Below are 10 crystals that contain lutetium. For each one, the table shows the mean nearest-neighbour distance and band gap that come out of our PBE calculations in Quantum ESPRESSO. The band gaps we calculate with PBE are usually smaller than the measured ones.

| crystal | structure | mean nearest-neighbour distance (Å) | band gap (eV) |
|---|---|---|---|
| LuYMgOs | F-43m | 3.0303 | 0.0 |
| LaLuN2 | P4/mmm | 2.5281 | 0.0 |
| LuTe | rock salt | 3.0144 | 0.0 |
| LuScP2 | P4/mmm | 2.7099 | 0.0 |
| LuS | zinc blende | 2.5722 | 0.0 |
| LuGaIn2O6 | R3 | 2.0753 | 2.0 |
| LuTaO4 | I-4m2 | 2.0112 | 2.7 |
| LuAl2BiO6 | P4/mmm | 2.0164 | 2.8 |
| LuScO3 | R-3c | 2.0154 | 3.5 |
| LuYAl2O6 | Imm2 | 1.9596 | 4.6 |

We get a mean band gap of 3.1 eV for the 5 crystals that contain oxygen and 0.0 eV for all the others. The table shows a clear tendency. Crystals whose band gap is larger mostly have a mean nearest-neighbour distance that is smaller. Not every pair follows it. LuAl2BiO6 has a band gap of 2.8 eV and LuTaO4 one of 2.7 eV, but the mean nearest-neighbour distance of LuAl2BiO6 is 2.0164 Å, which is larger than the 2.0112 Å of LuTaO4.